For each of 9 elemental crystals, the table gives mean nearest-neighbour distance, Debye temperature, Poisson's ratio and bulk modulus. Values are results of PET-OMat-S calculations carried out with UPET 0.3.1.

```json
[
  {"crystal": "C", "structure": "P6_3/mmc", "mean nearest-neighbour distance (Å)": 1.544, "elastic Debye temperature (K)": 2213.71, "Poisson's ratio": 0.07, "bulk modulus (GPa)": 426},
  {"crystal": "Cr", "structure": "bcc", "mean nearest-neighbour distance (Å)": 2.468, "elastic Debye temperature (K)": 581.46, "Poisson's ratio": 0.26, "bulk modulus (GPa)": 204},
  {"crystal": "Ni", "structure": "Fd-3m", "mean nearest-neighbour distance (Å)": 2.422, "elastic Debye temperature (K)": 446.23, "Poisson's ratio": 0.31, "bulk modulus (GPa)": 183},
  {"crystal": "Co", "structure": "Fd-3m", "mean nearest-neighbour distance (Å)": 2.427, "elastic Debye temperature (K)": 444.42, "Poisson's ratio": 0.30, "bulk modulus (GPa)": 173},
  {"crystal": "Ti", "structure": "fcc", "mean nearest-neighbour distance (Å)": 2.899, "elastic Debye temperature (K)": 352.66, "Poisson's ratio": 0.32, "bulk modulus (GPa)": 85},
  {"crystal": "Si", "structure": "Ia-3", "mean nearest-neighbour distance (Å)": 2.342, "elastic Debye temperature (K)": 560.94, "Poisson's ratio": 0.24, "bulk modulus (GPa)": 82},
  {"crystal": "Ge", "structure": "Ia-3", "mean nearest-neighbour distance (Å)": 2.485, "elastic Debye temperature (K)": 291.05, "Poisson's ratio": 0.24, "bulk modulus (GPa)": 54},
  {"crystal": "Y", "structure": "P6_3/mmc", "mean nearest-neighbour distance (Å)": 3.559, "elastic Debye temperature (K)": 217.92, "Poisson's ratio": 0.26, "bulk modulus (GPa)": 34},
  {"crystal": "K", "structure": "bcc", "mean nearest-neighbour distance (Å)": 4.558, "elastic Debye temperature (K)": 109.39, "Poisson's ratio": 0.31, "bulk modulus (GPa)": 4}
]
```

A higher Debye temperature mostly goes with a smaller mean nearest-neighbour distance in this set. The tendency does not hold for Cr compared with Ni. With a higher Debye temperature (581.46 K, against 446.23 K for Ni), Cr has a larger mean nearest-neighbour distance, 2.468 Å against 2.422 Å. Of the crystals listed, K has the largest mean nearest-neighbour distance, at 4.558 Å, and C the smallest, at 1.544 Å.